This table holds the mean nearest-neighbour distance and surface energy that I calculated for 16 films with (110) faces that contain gold. The calculations were done with PBE in GPAW.

```
crystal        crystal structure    film  mean nearest-neighbour distance (Å)  surface energy (J/m²)
LaMgAlAu(110)              F-43m   7.6 Å                               2.9714                   0.81
Au(110)                      fcc  13.3 Å                               2.8891                   0.89
MnAlAu2(110)             Heusler   6.8 Å                               2.7615                   0.97
AuPt(110)                 P4/mmm  12.1 Å                               2.8212                   1.33
InAu(110)                 P4/mmm  13.4 Å                               2.9767                   0.31
LuInAu2(110)             Heusler   4.9 Å                               2.9265                   0.80
ScAuGe(110)         half-Heusler   8.9 Å                               2.6842                   1.36
CrAu4(110)                  I4/m  13.8 Å                               2.8382                   0.99
ScAuSn(110)         half-Heusler   4.6 Å                               2.7287                   1.11
AgAu(110)                 P4/mmm  10.3 Å                               2.9030                   0.87
KNaAu2(110)               P4/mmm   8.0 Å                               3.1229                   0.22
RbKAu2(110)              Heusler   8.7 Å                               3.5033                   0.16
Ga2Au(110)          antifluorite   4.4 Å                               2.6756                   0.66
AlGaAu(110)         half-Heusler  10.8 Å                               2.6351                   0.91
CoAuSi2(110)              Pmc2_1   9.0 Å                               2.3117                   1.12
In4Au(110)                  Ccce   8.6 Å                               2.8304                   0.45
```

I find the highest surface energy for ScAuGe(110) (1.36 J/m²) and the lowest for RbKAu2(110) (0.16 J/m²). As a rule, the surface energy is lower where the mean nearest-neighbour distance is larger, though not in every case. This does not hold for CrAu4(110) and Ga2Au(110). Although CrAu4(110) has the larger mean nearest-neighbour distance (2.8382 Å against 2.6756 Å), its surface energy of 0.99 J/m² is higher than that of Ga2Au(110), 0.66 J/m². I record a further deviation for AuPt(110) relative to AlGaAu(110): the mean nearest-neighbour distance of AuPt(110) (2.8212 Å) is larger than that of AlGaAu(110) (2.6351 Å), whereas the surface energy of AuPt(110) (1.33 J/m²) is higher than that of AlGaAu(110) (0.91 J/m²).